# Defect formation energy, outward shift of the neighbours and maximum shift of a host atom of point defects in crystals that contain arsenic

The following values of defect formation energy, outward shift of the neighbours and maximum shift of a host atom were obtained by calculation for 11 point defects in crystals that contain arsenic. All calculations used MACE-MPA-0 as implemented in MACE 0.3.16.

| crystal | crystal structure | defect | defect formation energy (eV) | mean outward shift of neighbours (Å) | max. shift of a host atom (Å) |
|---|---|---|---|---|---|
| GaInAs2 | P3m1 | Ga vacancy, cell of 35 atoms | 2.1 | -0.2 | 0.335 |
| Ga3In3As5P | Pmm2 | As vacancy (site 1 of 3), cell of 23 atoms | 2.1 | -0.3 | 0.784 |
| Ga4SbAsP2 | R3m | Ga vacancy (next to 3 P and 1 Sb), cell of 31 atoms | 1.9 | -0.2 | 0.452 |
| Tl3AsSe3 | R3m | As-on-Se antisite, cell of 28 atoms | 1.2 | -0.1 | 0.105 |
| In6SbAs2P3 | P-4m2 | Sb-on-As antisite, cell of 24 atoms | 0.5 | 0.1 | 0.125 |
| CdAs2O6 | P-31m | As vacancy, cell of 26 atoms | 11.2 | 0.1 | 0.118 |
| Ca3AsCl3 | Pm-3m | Cl-on-As antisite, cell of 28 atoms | 0.2 | 0.1 | 0.138 |
| InBAsP | P3m1 | In vacancy, cell of 35 atoms | 0.6 | -0.4 | 0.714 |
| Al2BiAs | P3m1 | Al vacancy (next to 1 As and 3 Bi), cell of 35 atoms | 0.4 | -0.3 | 0.359 |
| Zn2Ni2SbAs | P4mm | Sb vacancy, cell of 23 atoms | 1.4 | 0.1 | 0.142 |
| Ga3In2As5 | Imm2 | In vacancy, cell of 29 atoms | 1.9 | -0.4 | 0.443 |

In general, the maximum shift of a host atom is smaller where the outward shift of the neighbours is larger. The Cl-on-As antisite in Ca3AsCl3 and the As-on-Se antisite in Tl3AsSe3 do not follow the tendency. The outward shift of the neighbours is 0.1 Å for the Cl-on-As antisite in Ca3AsCl3 and -0.1 Å for the As-on-Se antisite in Tl3AsSe3, so larger for the Cl-on-As antisite in Ca3AsCl3, while the maximum shift of a host atom of the Cl-on-As antisite in Ca3AsCl3 (0.138 Å) is larger than that of the As-on-Se antisite in Tl3AsSe3 (0.105 Å). Averaged over the 4 crystals that contain phosphorus, the maximum shift of a host atom is 0.519 Å, against 0.234 Å for the remaining crystals. Defect energies are for neutral defects, with atoms exchanged against the pure elements.